**Calculated values of band gap and mean nearest-neighbour distance for crystals of space group P-4m2**

The table lists the band gap and mean nearest-neighbour distance of 12 crystals of space group P-4m2, calculated with revPBE in GPAW 26.7.0.

```
crystal   band gap (eV)  mean nearest-neighbour distance (Å)
Si3Pb              0.00                                 2.49
Ge6SnPb5           0.00                                 2.79
InCuTe2            0.00                                 2.70
InBAs2             0.00                                 2.31
In2AsP             0.00                                 2.63
GaBAs2             0.46                                 2.25
ZnCdSe2            0.76                                 2.57
HfGeO4             0.86                                 1.97
ZrGeO4             0.94                                 1.96
SiSnC2             1.16                                 2.01
SiC3               1.34                                 1.70
TiGeO4             1.88                                 1.86
```

Where the band gap was larger, the mean nearest-neighbour distance was usually smaller. ZnCdSe2 and InBAs2 went against this tendency. ZnCdSe2 had the larger band gap (0.76 eV against 0.00 eV), yet its mean nearest-neighbour distance (2.57 Å) was larger than that of InBAs2 (2.31 Å). Across the table, the mean nearest-neighbour distance ranged from 1.70 Å for SiC3 to 2.79 Å for Ge6SnPb5.